For 11 crystals that contain ruthenium, the net spin moments per atom were calculated with WC, using FLEUR MaX-R8.1, and the results are collected in the following table. All structures were first relaxed with r2SCAN, and the calculations were then performed on them. The mean atomic mass follows from the formula and is therefore not a calculated result.

| crystal | structure | net moment per atom (μB) | mean atomic mass (u) |
|---|---|---|---|
| ZrRuPb2O6 | P4/mmm | 0.17 | 70 |
| Sr2ZrRuO6 | P4/mmm | 0.19 | 46 |
| Sr2TiRuO6 | Fm-3m | 0.20 | 42 |
| CaRu2PbO6 | I-42m | 0.31 | 55 |
| SrRuO3 | cubic perovskite | 0.33 | 47 |
| SrCaRu2O6 | I-42m | 0.34 | 43 |
| CoNi2RhRu | Cm | 0.35 | 76 |
| Co2NiRhRu | Cm | 0.64 | 76 |
| CoRu | NiAs type | 0.65 | 80 |
| Co3RhRu | Cm | 0.81 | 76 |
| CoRu | CsCl type | 0.94 | 80 |

The net spin moment per atom ranges from 0.17 μB for ZrRuPb2O6 to 0.94 μB for CoRu (CsCl type). As the net spin moment per atom increases, the mean atomic mass mostly increases too. SrCaRu2O6 and ZrRuPb2O6 form an exception: with net spin moment per atom values of 0.34 μB and 0.17 μB, the mean atomic mass of SrCaRu2O6 (43 u) is lower than that of ZrRuPb2O6 (70 u).